Below, 17 sulfur-doped crystals are compared by their change in volume per atom and distance to the site's neighbours, each calculated with PBEsol as implemented in Quantum ESPRESSO.

```
crystal    crystal structure                                                                defect  change in volume (%)  mean distance to neighbours (Å)
CaTiO3                  Pnma                                             S-doped, cell of 40 atoms                  3.90                             2.27
GeO2                I4_1/amd                                             S-doped, cell of 30 atoms                  4.02                             2.22
YB2                   P6/mmm                                             S-doped, cell of 24 atoms                  1.28                             2.10
HfC                   I4/mmm      S-doped, +1% biaxial strain in the (001) plane, cell of 32 atoms                  1.08                             2.45
RbCl                    Cmmm    S-doped, −1.2% biaxial strain in the (110) plane, cell of 32 atoms                  0.84                             3.38
InAs                wurtzite     S-doped, −2% biaxial strain in the (0001) plane, cell of 36 atoms                 −0.34                             2.62
Re2C                P6_3/mmc                                             S-doped, cell of 24 atoms                  2.68                             2.26
Ga2InAsP2               P3m1                                             S-doped, cell of 24 atoms                  1.15                             2.50
TiNbB4                P6/mmm                                             S-doped, cell of 24 atoms                  3.20                             1.92
GaInN2                  P3m1                                             S-doped, cell of 36 atoms                  3.56                             2.42
Si3N4                 P6_3/m                                             S-doped, cell of 28 atoms                  4.72                             2.14
TaNbN                   P31m                                             S-doped, cell of 27 atoms                  3.10                             2.30
BN                  wurtzite                                             S-doped, cell of 36 atoms                  4.20                             1.80
Zr2CN                  P-6m2                                             S-doped, cell of 32 atoms                  2.87                             2.56
Y2Sc2AlN5                R3m                                             S-doped, cell of 30 atoms                  2.93                             2.54
In3SbAs2                P3m1                                             S-doped, cell of 24 atoms                 −1.53                             2.67
GaN                 wurtzite  S-doped, −0.75% biaxial strain in the (0001) plane, cell of 36 atoms                  2.37                             2.26
```

In this set the distance to the site's neighbours and the change in volume per atom pull in opposite directions: where the distance to the site's neighbours is larger, the change in volume per atom is mostly smaller. Still, there are departures from the trend, such as S-doped GaInN2 and S-doped YB2. Here S-doped GaInN2 has the larger distance to the site's neighbours, at 2.42 Å against 2.10 Å, while its change in volume per atom is larger, at 3.56 % against 1.28 %. Of the crystals in the table, 3 contain arsenic. Their mean change in volume per atom is −0.24 %, against 2.91 % for the others.